For 7 crystals that contain oxygen we computed the band gaps with r2SCAN+rVV10 in VASP 6.6.1, and the results are collected in the table. We did not relax the structures with the same method. They had been relaxed with PBEsol before these calculations. Unlike the other columns, the mean atomic mass needs no calculation. It follows from the formula.

\begin{tabular}{lrrr}
\hline
crystal & structure & mean atomic mass (u) & band gap (eV) \\
\hline
HgPbO3 & Cmcm & 91 & 0.000 \\
Ta3VO10 & Cm & 54 & 1.081 \\
SrZrO3 & Imma & 45 & 4.150 \\
TaAlO4 & I4\_1md & 45 & 3.155 \\
ZrHfTi2O8 & Pmmm & 41 & 2.526 \\
YVO3 & Imma & 38 & 0.000 \\
ZrTi3O8 & Cm & 30 & 2.668 \\
\hline
\end{tabular}

For this set of crystals there is no obvious connection between the band gap and the mean atomic mass. Averaged over the 3 crystals that contain zirconium, the band gap is 3.115 eV. For the remaining crystals the average is 1.059 eV.